For 15 films that contain manganese, the mean nearest-neighbour distance and surface energy were calculated with PET-OMat-S using UPET 0.3.1, and the results are collected in the table below.

| crystal | crystal structure | film | mean nearest-neighbour distance (Å) | surface energy (J/m²) |
|---|---|---|---|---|
| Mn2AlB2(100) | Cmmm | 8.6 Å | 2.002 | 3.0 |
| Mn2B(100) | I4/mcm | 10.0 Å | 2.133 | 3.6 |
| MnCo2Si(110) | Heusler | 3.9 Å | 2.381 | 2.2 |
| MnNi2Ge2(001) | Cmcm | 5.0 Å | 2.407 | 0.8 |
| TiMnSi2(100) | Pmn2_1 | 3.8 Å | 2.425 | 1.7 |
| MnAs(100) | Pnma | 8.1 Å | 2.427 | 1.6 |
| MnCo2Ge(110) | Heusler | 6.0 Å | 2.428 | 1.9 |
| MnIrSi(010) | Pnma | 3.9 Å | 2.433 | 2.1 |
| TaMn2(10-10) | P6_3/mmc | 8.2 Å | 2.460 | 2.9 |
| MnAlGe(100) | P4/nmm | 5.8 Å | 2.507 | 1.3 |
| Mn2WSn(110) | Heusler | 4.3 Å | 2.532 | 1.5 |
| MnAl2Cu(110) | P4/mmm | 5.9 Å | 2.570 | 1.5 |
| Mn2AlAu(110) | Pmmm | 9.0 Å | 2.668 | 1.2 |
| MnZn2Au(110) | P4/mmm | 3.9 Å | 2.685 | 1.0 |
| CaMn2Pb2(100) | I4/mmm | 4.5 Å | 2.901 | 0.6 |

Taken as a whole, the table suggests that a smaller mean nearest-neighbour distance usually accompanies a higher surface energy. An exception is TaMn2(10-10) compared with MnNi2Ge2(001): although the surface energy of TaMn2(10-10) is higher (2.9 J/m² against 0.8 J/m²), its mean nearest-neighbour distance is larger (2.460 Å against 2.407 Å). The mean nearest-neighbour distance ranges from 2.002 Å for Mn2AlB2(100) up to 2.901 Å for CaMn2Pb2(100).